The table lists the mean nearest-neighbour distance and surface energy of 12 films that contain silver, which we calculate with PBEsol in the unnamed plane-wave code.

```
crystal          crystal structure    film  mean nearest-neighbour distance (Å)  surface energy (J/m²)
NiCu2Ag(010)                P2_1/m   6.6 Å                                 2.44                  1.606
TiAl2Ag(110)                P4/mmm   4.1 Å                                 2.70                  1.476
Al3Cu3Ag(11-20)                R3m   6.9 Å                                 2.54                  1.261
Ag2O3(110)                    Fdd2  16.2 Å                                 1.98                  1.458
AgAu(101)                   P4/mmm  11.7 Å                                 2.85                  1.040
InAgS2(100)                 Pna2_1  10.5 Å                                 2.43                  0.403
Ag2Pd7(10-11)                P-31m  10.6 Å                                 2.69                  1.806
LaAgSb2(100)                P4/nmm   8.8 Å                                 2.89                  0.984
Th2Ag(101)                  I4/mcm   4.5 Å                                 3.05                  1.347
Al2CuAg(11-20)               P-6m2   8.5 Å                                 2.50                  1.126
In2Ag(100)                  I4/mcm   6.8 Å                                 2.86                  0.689
LiTa2AgTe6(010)               C2/m   7.3 Å                                 2.73                  0.662
```

Across the table, the mean nearest-neighbour distance gives no clear guide to the surface energy. The surface energy ranges from 0.403 J/m² for InAgS2(100) to 1.806 J/m² for Ag2Pd7(10-11). The mean nearest-neighbour distance barely separates NiCu2Ag(010) (2.44 Å) from InAgS2(100) (2.43 Å), yet their surface energy differs clearly, at 1.606 J/m² and 0.403 J/m².